Table of work function and density of states near the Fermi level for films with (311) faces

The following table gathers 8 films with (311) faces, together with their work function and density of states near the Fermi level as calculated at the PBEsol level in GPAW.

| crystal | crystal structure | film | work function (eV) | DOS within 0.2 eV of the Fermi level (states/eV per atom) |
|---|---|---|---|---|
| CoSi2(311) | fluorite | 6.4 Å | 4.8 | 0.527 |
| Ta(311) | bcc | 3.5 Å | 4.0 | 1.438 |
| Mo(311) | bcc | 5.7 Å | 4.0 | 1.001 |
| Au2Ge3Sn(311) | – | 8 Å, Sn at the surface | 4.4 | 0.371 |
| Rh(311) | fcc | 3.4 Å | 4.8 | 1.968 |
| Pt(311) | fcc | 4.7 Å | 5.8 | 1.478 |
| AuGe2(311) | fluorite | 9.3 Å | 4.5 | 0.334 |
| Cs2Sr9(311) | – | 8 Å, Cs at the surface | 2.1 | 1.334 |

As for the work function, the two ends of the range are marked by Pt(311) with 5.8 eV and by Cs2Sr9(311) with 2.1 eV. If you compare the work function with the density of states near the Fermi level, you will not find a consistent pattern in this table.